For 12 crystals of three elements we have calculated the density, volume per atom and formation energy with LDA, using Quantum ESPRESSO, and the results are collected in the following table. We should add that the mean atomic mass does not come from the calculations, since it is fixed by the chemical formula alone.

```
crystal            density (g/cm³)  volume per atom (Å³)  formation energy (eV/atom)  mean atomic mass (u)
ZrSi2C3 (P3m1)                4.26                  11.9                     −0.0332                  30.6
Sc2AlN3 (I4/mmm)              4.36                  10.1                     −1.9765                  26.5
NaNbO3 (R3c)                  4.71                  11.6                     −2.8369                  32.8
SiGeSn2 (Pmm2)                5.23                  26.9                      0.1076                  84.5
AlInSe2 (I4/mcm)              5.50                  22.6                     −0.2107                  74.9
TaVO5 (Pm)                    6.23                  11.9                     −2.8055                  44.6
Sc4ZnPt (C2/m)                6.35                  19.2                     −0.5212                  73.4
CaNi2Ge2 (I4/mmm)             6.48                  15.5                     −0.6176                  60.5
Ga4InN5 (R3m)                 6.51                  11.8                     −0.6514                  46.4
Ga5InN6 (P-3m1)               7.84                   9.7                     −0.2633                  45.6
InAuPd2 (P-3m1)              13.45                  16.2                     −0.2169                 131.2
HfTaN2 (P-6m2)               15.11                  10.6                     −1.8179                  96.9
```

In the table, HfTaN2 has the highest density and ZrSi2C3 the lowest, with values of 15.11 g/cm³ and 4.26 g/cm³ respectively. The table suggests that the density generally follows the mean atomic mass: crystals whose mean atomic mass is higher mostly have a density that is higher too.

The tendency does not hold for SiGeSn2 and Ga5InN6. With a higher mean atomic mass (84.5 u against 45.6 u), SiGeSn2 still has a lower density (5.23 g/cm³ against 7.84 g/cm³). The atoms of SiGeSn2 occupy more room than those of Ga5InN6, at 26.9 Å³ per atom against 9.7 Å³. Because density equals mean atomic mass divided by volume per atom, this is why SiGeSn2 is less dense even though its atoms are heavier.